For 13 crystals of two elements, I calculated the density and volume per atom with PBE, using VASP. The values are collected below. Note that the mean atomic mass column comes from the chemical formula, not from the calculations.

| crystal | density (g/cm³) | volume per atom (Å³) | mean atomic mass (u) |
|---|---|---|---|
| TiPt5 (F-43m) | 17.1 | 16.6 | 171 |
| PbTe2 (C2/m) | 7.5 | 34.0 | 154 |
| Sn3Br (Cu3Au type) | 6.3 | 28.6 | 109 |
| GeSn2 (I4/mcm) | 6.7 | 25.7 | 103 |
| Rb2In (antifluorite) | 2.5 | 62.9 | 95 |
| Cd4S3 (P3m1) | 4.9 | 26.6 | 78 |
| SiTe (P-1) | 3.1 | 41.5 | 78 |
| NaI (wurtzite) | 2.7 | 45.9 | 75 |
| Zr3Cl2 (R-3c) | 5.7 | 20.0 | 69 |
| GeCl3 (P1) | 2.0 | 38.0 | 45 |
| ZrF2 (I4_1/amd) | 6.0 | 12.0 | 43 |
| AlC (Cmcm) | 3.1 | 10.5 | 19 |
| LiH3 (P31c) | 0.6 | 7.4 | 2 |

Of the crystals listed, TiPt5 has the highest density, at 17.1 g/cm³, while LiH3 has the lowest, at 0.6 g/cm³. There is a general tendency for the density to be higher in crystals whose mean atomic mass is higher, with some departures.

Compare Rb2In with ZrF2. The mean atomic mass is 95 u for Rb2In and 43 u for ZrF2, so it is higher for Rb2In, yet the density of Rb2In, 2.5 g/cm³, is lower than the 6.0 g/cm³ of ZrF2. The lower density of Rb2In follows entirely from the space its atoms occupy. Its volume per atom is 62.9 Å³, against 12.0 Å³ for ZrF2, and this more than compensates for the higher mean atomic mass, density being mean atomic mass divided by volume per atom.